The defect formation energy and maximum shift of a host atom of point defects in crystals that contain sodium from calculations

In this section we compare 12 point defects in crystals that contain sodium. With PET-OMat-S+D3(BJ) in UPET, we calculate their defect formation energy and maximum shift of a host atom, which the table lists.

```
crystal	crystal structure	defect	defect formation energy (eV)	max. shift of a host atom (Å)
NaSbTe2	R-3m	Te interstitial, cell of 29 atoms	1.7	1.12
Cs2NaYF6	Fm-3m	H interstitial, cell of 31 atoms	2.3	0.60
NaBr	R-3m	Na interstitial, +1.5% biaxial strain in the (111) plane, cell of 33 atoms	4.7	0.55
NaTaO3	P4/mbm	H interstitial, cell of 31 atoms	2.9	0.53
Na2SeO4	Fddd	Na interstitial, cell of 29 atoms	-0.2	0.49
Na2Sr2CS	P-6	C interstitial, cell of 37 atoms	-0.6	0.38
K3NaS2O8	P-3m1	S vacancy, cell of 27 atoms	13.9	0.35
NaSnSb	P6_3mc	Cu interstitial, cell of 25 atoms	0.7	0.30
Na3Li3I2Cl4	P2/m	Na vacancy (next to 3 Cl and 3 I), cell of 23 atoms	2.9	0.21
NaSbO3	R-3	Na vacancy, cell of 39 atoms	4.7	0.18
NaLiTa2O6	R3	He interstitial, cell of 41 atoms	0.9	0.16
Na2ZnBr4	Pnma	Br vacancy (site 1 of 3), cell of 27 atoms	3.7	0.16
```

The defect formation energy ranges from -0.6 eV for the C interstitial in Na2Sr2CS up to 13.9 eV for the S vacancy in K3NaS2O8. In this table, the maximum shift of a host atom and the defect formation energy show no clear relation. The defect energies assume neutral defects and atoms exchanged with the pure elements.